The table below collects the density and volume per atom for 8 crystals of space group Fm-3m. Every value comes from a CHGNet 0.3.0 calculation carried out in the chgnet package.

| crystal | density (g/cm³) | volume per atom (Å³) |
|---|---|---|
| Ba2TaFeO6 | 7.32 | 13.8 |
| ThB12 | 5.48 | 8.4 |
| Fe3Ni | 8.12 | 11.6 |
| K2ReBr6 | 4.14 | 33.1 |
| Cs2LiInF6 | 4.78 | 17.4 |
| Cs2RbInF6 | 4.30 | 22.4 |
| Cs2NaInF6 | 4.62 | 18.6 |
| Cs2KInF6 | 4.21 | 21.0 |

Among the crystals listed, the largest volume per atom belongs to K2ReBr6 (33.1 Å³) and the smallest volume per atom to ThB12 (8.4 Å³). In general, the density runs against the volume per atom: where the volume per atom is larger, the density is usually lower. Set against ThB12, Ba2TaFeO6 breaks the pattern: with 13.8 Å³ its volume per atom is larger than the 8.4 Å³ of ThB12, but with 7.32 g/cm³ its density is higher than the 5.48 g/cm³ of ThB12. The volume per atom increases throughout the series Cs2LiInF6 17.4 Å³, Cs2NaInF6 18.6 Å³, Cs2KInF6 21.0 Å³, Cs2RbInF6 22.4 Å³, in which only one element changes, going down its group. These results do not establish that all of the crystals can be made. Some of them exist only on paper.